**Computed distance to the site's neighbours and change in volume per atom, point defects in crystals that contain palladium**

The table below lists the distance to the site's neighbours and change in volume per atom of 8 point defects in crystals that contain palladium, which I calculated with PET-OMat-S in UPET.

<table>
<tr><th>crystal</th><th>crystal structure</th><th>defect</th><th>mean distance to neighbours (Å)</th><th>change in volume (%)</th></tr>
<tr><td>Pd2Pt2GeSn</td><td>Pmmm</td><td>12.5% In</td><td>2.8400</td><td>2.27</td></tr>
<tr><td>Pd3Sn</td><td>Cu3Au type</td><td>Sb-doped, cell of 32 atoms</td><td>2.8563</td><td>0.07</td></tr>
<tr><td>MnFe2Ni5Pd4</td><td>Pmm2</td><td>20% Co</td><td>2.5926</td><td>-0.07</td></tr>
<tr><td>PdPt2</td><td>I4/mmm</td><td>Co-doped, cell of 27 atoms</td><td>2.7526</td><td>-0.82</td></tr>
<tr><td>InPd3</td><td>I4/mmm</td><td>Ga-doped, cell of 32 atoms</td><td>2.8079</td><td>-0.98</td></tr>
<tr><td>PdPt5Si3</td><td>C2</td><td>Co-doped, cell of 36 atoms</td><td>2.6545</td><td>-1.15</td></tr>
<tr><td>LiAl2Pd</td><td>Heusler</td><td>12.5% Ni</td><td>2.5591</td><td>-1.33</td></tr>
<tr><td>PdPt3TeS3</td><td>Pm</td><td>16.7% Fe</td><td>2.4827</td><td>-1.59</td></tr>
</table>

I get the largest distance to the site's neighbours for Sb-doped Pd3Sn, at 2.8563 Å, and the smallest distance to the site's neighbours for PdPt3TeS3 with 16.7% Fe, at 2.4827 Å. On the whole, the change in volume per atom is larger where the distance to the site's neighbours is larger. Ga-doped InPd3 and MnFe2Ni5Pd4 with 20% Co go against this. Ga-doped InPd3 has the larger distance to the site's neighbours of the two, 2.8079 Å compared with 2.5926 Å, but its change in volume per atom, -0.98 %, is smaller than the -0.07 % of MnFe2Ni5Pd4 with 20% Co.